Calculated band gap and volume per atom of crystals that contain barium

The following table gives the band gap and volume per atom of 6 crystals that contain barium, as calculated in SIESTA 5.4.2 with LDA. No calculation was needed for the mean atomic mass, since it follows from the formula. With LDA, the calculated volumes are usually slightly too small. The densities are therefore slightly higher than measured.

| crystal | structure | band gap (eV) | volume per atom (Å³) | mean atomic mass (u) |
|---|---|---|---|---|
| BaLiH3 | cubic perovskite | 2.01 | 12.014 | 29 |
| BaSr3O4 | Pm-3m | 2.13 | 17.333 | 58 |
| BaTiGaIr | F-43m | 0.00 | 18.543 | 112 |
| BaLiAs | P-6m2 | 0.56 | 25.550 | 73 |
| BaSn | Cmcm | 0.00 | 36.934 | 128 |
| Ba3SrTe4 | Pm-3m | 1.76 | 39.299 | 126 |

The mean atomic mass of BaSn (128 u) is close to that of Ba3SrTe4 (126 u), but the band gap is clearly different, at 0.00 eV against 1.76 eV. In most cases, a higher mean atomic mass goes together with a smaller band gap. One exception: BaSr3O4 has a higher mean atomic mass than BaLiH3 (58 u against 29 u), while the band gap of BaSr3O4 is larger (2.13 eV against 2.01 eV).